Calculated maximum atomic spin moments of crystals of three elements

This table gives calculated maximum atomic spin moments for 13 crystals of three elements. The method is r2SCAN, and the program is the unnamed code. The geometries are those obtained by relaxing each crystal with PBE. No calculation enters the mean atomic mass, which is fixed by the formula of each crystal.

<table>
<tr><th>crystal</th><th>structure</th><th>mean atomic mass (u)</th><th>max. spin moment of an atom (μB)</th></tr>
<tr><td>NaFeO2</td><td>R-3m</td><td>28</td><td>3.972</td></tr>
<tr><td>Nd2NiO4</td><td>I4/mmm</td><td>59</td><td>2.981</td></tr>
<tr><td>MnCoRu2</td><td>Imm2</td><td>79</td><td>3.215</td></tr>
<tr><td>Mn3CoTe4</td><td>C2/m</td><td>92</td><td>4.162</td></tr>
<tr><td>Zr2TiS6</td><td>Immm</td><td>47</td><td>0.154</td></tr>
<tr><td>Fe2NiPt</td><td>C2/m</td><td>91</td><td>3.076</td></tr>
<tr><td>CrCo2Si</td><td>Heusler</td><td>49</td><td>2.073</td></tr>
<tr><td>FeCoNi</td><td>I4mm</td><td>58</td><td>3.046</td></tr>
<tr><td>MnFeNi</td><td>I4mm</td><td>56</td><td>3.261</td></tr>
<tr><td>Co3Cu2Pt3</td><td>R3m</td><td>111</td><td>2.161</td></tr>
<tr><td>Co2RuO4</td><td>Imma</td><td>40</td><td>2.348</td></tr>
<tr><td>CaMn2Se4</td><td>spinel</td><td>67</td><td>4.028</td></tr>
<tr><td>CoNiGe2</td><td>Pmm2</td><td>66</td><td>0.801</td></tr>
</table>

The maximum atomic spin moment does not follow the mean atomic mass in any clear way within this set. Of all entries, Mn3CoTe4 shows the largest maximum atomic spin moment and Zr2TiS6 the smallest maximum atomic spin moment. Averaged over the 4 crystals that contain manganese, the maximum atomic spin moment is 3.667 μB. For the remaining crystals it is 2.290 μB.